**A comparison of volume per atom and formation energy in crystals of space group P4/mcc**

Using VASP 6.6.1 with PBE, the volume per atom and formation energy were calculated for 9 crystals of space group P4/mcc, and the results are collected in the table below. Unlike the other columns, the mean atomic mass was not calculated in the runs but simply worked out from the formula.

| crystal | volume per atom (Å³) | formation energy (eV/atom) | mean atomic mass (u) |
|---|---|---|---|
| Sr2TiRuO6 | 12.25 | −2.50 | 42.02 |
| Sr2ZrSnO6 | 13.99 | −2.77 | 48.12 |
| V4NiSn | 14.97 | 0.20 | 63.53 |
| Zr4CoSi | 18.98 | −0.48 | 75.32 |
| Nb4MnSi | 16.53 | −0.24 | 75.77 |
| Er4NiGe | 24.24 | −0.42 | 133.39 |
| Hf4NiSi | 18.36 | −0.51 | 133.46 |
| Ta4NiAs | 16.40 | −0.27 | 142.90 |
| Hf4MnSb | 20.98 | −0.26 | 148.44 |

As a rough trend, the volume per atom is larger for crystals whose mean atomic mass is higher. Ta4NiAs and Zr4CoSi go against this tendency. Ta4NiAs has the higher mean atomic mass of the two (142.90 u against 75.32 u), but its volume per atom (16.40 Å³) is smaller than that of Zr4CoSi (18.98 Å³). Of the crystals in the table, Er4NiGe has the largest volume per atom, at 24.24 Å³, and Sr2TiRuO6 has the smallest volume per atom, at 12.25 Å³. It is common for PBE to give slightly too large volumes, and as a result slightly too low densities.